The table lists the band gaps of 8 crystals that contain cadmium, calculated with r2SCAN in GPAW 26.7.0. All crystal structures were relaxed beforehand with LDA. The mean atomic mass is not a calculated result but follows directly from the chemical formula.

| crystal | mean atomic mass (u) | band gap (eV) |
|---|---|---|
| SrCdO2 (R-3m) | 58.0 | 2.465 |
| AlCdS2Cl (P2/m) | 47.8 | 1.978 |
| InCdS2Cl (P2/m) | 65.4 | 1.231 |
| ScCdS2Cl (P2/m) | 51.4 | 1.222 |
| CdSe (zinc blende) | 95.7 | 1.141 |
| Cd2TeSe (P3m1) | 107.8 | 0.759 |
| HgCdTe2 (P3m1) | 142.1 | 0.419 |
| CdHgTeSe (P3m1) | 129.9 | 0.000 |

A larger band gap is mostly accompanied by a lower mean atomic mass in this table. SrCdO2 and AlCdS2Cl do not follow this trend. SrCdO2 has the larger band gap (2.465 eV against 1.978 eV), but its mean atomic mass is higher (58.0 u against 47.8 u). For the 3 crystals that contain tellurium, the mean band gap is 0.393 eV. For the remaining crystals it is 1.607 eV. Among the listed crystals, the band gap is largest for SrCdO2 (2.465 eV) and smallest for CdHgTeSe (0.000 eV).